**Electron affinity, minimum direct gap and ionisation energy of films that contain sulfur**

Using the unnamed code with r2SCAN, I obtained electron affinity, minimum direct gap and ionisation energy for 8 films that contain sulfur. These are listed in the table. Before these calculations, I had relaxed the crystal structures with PBEsol.

| crystal | crystal structure | film | electron affinity (eV) | minimum direct gap (eV) | ionisation energy (eV) |
|---|---|---|---|---|---|
| Zn5TeSe2S2(010) | Imm2 | 4.0 Å | 3.1 | 2.3 | 5.4 |
| ZrS2(001) | P2_1/c | 9.3 Å | 4.2 | 1.5 | 5.6 |
| TaInSe2S2(001) | P2_1/c | 6.3 Å | 4.9 | 1.2 | 5.9 |
| AlAgS2(11-20) | P3m1 | 15.7 Å | 4.0 | 2.0 | 6.0 |
| Zn2CdHgS4(11-20) | P3m1 | 7.9 Å | 4.0 | 2.2 | 6.2 |
| WPbS4(001) | I4_1/a | 15.5 Å | 5.2 | 1.1 | 6.3 |
| TiCdCu2S4(100) | I-42m | 13.6 Å | 5.7 | 0.9 | 6.4 |
| ZnGa2S4(101) | I-42m | 18.6 Å | 4.2 | 2.4 | 6.6 |

In most cases a larger electron affinity goes along with a smaller minimum direct gap. An exception is ZnGa2S4(101): its electron affinity (4.2 eV) is larger than that of AlAgS2(11-20) (4.0 eV), yet its minimum direct gap (2.4 eV) is larger than that of AlAgS2(11-20) (2.0 eV). For the 3 crystals that contain zinc, the minimum direct gap averages 2.3 eV. For all other crystals in the table it averages 1.3 eV. I find the largest minimum direct gap for ZnGa2S4(101) (2.4 eV) and the smallest for TiCdCu2S4(100) (0.9 eV).